Below are 13 crystals of space group C2. We calculated their Poisson's ratio and bulk modulus with SevenNet-l3i5+D3(BJ), using SevenNet. The mean atomic mass is taken from the formula. It is not a result of the calculations.

```
crystal        mean atomic mass (u)  Poisson's ratio  bulk modulus (GPa)
Ti2GeO6                       29.37           0.1741                14.8
Si2SnO6                       30.10           0.2338                35.6
TiGe2O6                       32.12           0.2096                22.0
SnSiO4                        35.13           0.2444                19.2
Sc2TaNbGe4O16                 37.93           0.3445               210.5
Si2GePbO8                     38.67           0.1512                20.3
Ge2SnO6                       40.00           0.2989                32.4
YAl2Ga2InN6                   40.10           0.3399               160.5
AuAsP2S7                      50.75           0.3135                25.3
Li2Ga2Se3S                    52.79           0.3218                40.4
ZnCu2SnSeS3                   60.79           0.3679                71.1
In2Cu2Se3S                    78.21           0.3747                64.6
In3As2P                       87.55           0.3084                57.2
```

Crystals with a higher Poisson's ratio tend to have a higher bulk modulus as well. Not all crystals follow it. SnSiO4 has a higher Poisson's ratio than TiGe2O6, 0.2444 versus 0.2096. Its bulk modulus, however, is lower: 19.2 GPa versus 22.0 GPa. The bulk modulus spans from 14.8 GPa for Ti2GeO6 to 210.5 GPa for Sc2TaNbGe4O16.